**Table of band gaps for crystals that contain arsenic**

The table holds calculated band gaps for 6 crystals that contain arsenic. The method was rMS-RPBEl, and the program was VASP 6.6.1. The atomic positions and cells had already been relaxed with r2SCAN. The mean atomic mass is not a calculated result. It follows from the formula.

| crystal | band gap (eV) | mean atomic mass (u) |
|---|---|---|
| Ga6Sb3As2P (Cm) | 0.000 | 80.37 |
| Sc2AsTe (R-3m) | 0.000 | 73.11 |
| Ga4SbAs4N (R3m) | 0.000 | 71.43 |
| Ag3AsS4 (I-42m) | 0.708 | 65.85 |
| MgSnAsP (I2_12_12_1) | 1.272 | 62.23 |
| Al3As2N (Cmc2_1) | 1.826 | 40.80 |

Sort the crystals by band gap. The mean atomic mass then mostly falls. So a larger band gap tends to mean a lower mean atomic mass.